Calculated with PET-OMAD-S in UPET, the transverse speed of sound, minimum optical phonon frequency and formation energy of 17 crystals of four elements are collected in the table below.

```
crystal	structure	transverse speed of sound (km/s)	min. optical phonon at Γ (cm⁻¹)	formation energy (eV/atom)
Y2Sc2AlN5	R3m	4.9	101.88	-1.7465
Y2Sc2InN5	I4/mmm	4.5	98.83	-1.4939
ZrTiV2Si4	Pm	4.4	160.07	-0.6538
ZrHf2Ti2N5	Imm2	3.9	124.19	-1.9247
ZrHf3TiN5	Imm2	3.6	102.07	-1.9357
InBPN	R3m	3.5	134.63	-0.2240
ZrHf3Ta2N6	C2	3.3	116.45	-1.7196
Al2GaSb2P	P3m1	2.6	41.47	-0.2058
SrMg2InGe	I4mm	2.5	80.42	-0.4014
GaCuSeS	Cc	2.4	66.36	-0.5319
Sr2H2BrCl	P4mm	2.3	88.23	-1.5640
In4SbAs2P	R3m	2.1	31.11	-0.1417
AlGa3Bi2As2	Cmm2	2.0	40.19	-0.0786
KLaAl2As2	Pm	1.9	67.98	-0.4674
Mg2AlAuTe4	I-42m	1.6	23.03	-0.5063
HgPbTeS	Pmm2	1.4	34.32	-0.2078
Cu2Ag2TeSe	P4mm	0.9	31.07	-0.0026
```

The highest formation energy in the table belongs to Cu2Ag2TeSe (-0.0026 eV/atom), the lowest to ZrHf3TiN5 (-1.9357 eV/atom). Crystals with a higher transverse speed of sound mostly have a lower formation energy, though not in every case.

Compare InBPN with Sr2H2BrCl. The transverse speed of sound of InBPN is higher (3.5 km/s against 2.3 km/s), yet its formation energy (-0.2240 eV/atom) is higher than that of Sr2H2BrCl (-1.5640 eV/atom). Averaged over the 3 crystals that contain hafnium, the formation energy is -1.8600 eV/atom, against -0.5876 eV/atom for the rest.